### Table of degree of spin polarisation near the Fermi level, density of states near the Fermi level and net spin moment per atom, crystals that contain phosphorus

This table holds calculated degree of spin polarisation near the Fermi level, density of states near the Fermi level and net spin moment per atom for 6 crystals that contain phosphorus. The calculations used PBE as implemented in VASP. Mean atomic mass: from the formula, not computed.

| crystal | structure | mean atomic mass (u) | degree of spin polarisation (%) | DOS within 0.2 eV of the Fermi level (states/eV per atom) | net moment per atom (μB) |
|---|---|---|---|---|---|
| CrP | P6_3/mmc | 41 | 35.0 | 0.728 | 1.4 |
| TiFeP | half-Heusler | 45 | 46.1 | 1.282 | 0.3 |
| Mn3Ni3AsP2 | P-6 | 53 | 42.5 | 0.680 | 0.8 |
| GaFe2P | P2_1 | 53 | 72.5 | 0.773 | 0.5 |
| MnPtP | P-62m | 94 | 9.8 | 0.660 | 1.1 |
| FePtP | P-62m | 94 | 42.2 | 0.868 | 0.8 |

- In most cases, the density of states near the Fermi level is lower where the net spin moment per atom is larger.
- Compare CrP and Mn3Ni3AsP2: net spin moment per atom 1.4 μB against 0.8 μB, density of states near the Fermi level 0.728 states/eV per atom against 0.680 states/eV per atom. Despite the larger net spin moment per atom, CrP has the higher density of states near the Fermi level.
- Range of the density of states near the Fermi level: from 0.660 states/eV per atom for MnPtP to 1.282 states/eV per atom for TiFeP.
- The mean density of states near the Fermi level is 0.974 states/eV per atom among the 3 crystals that contain iron and 0.689 states/eV per atom among the others.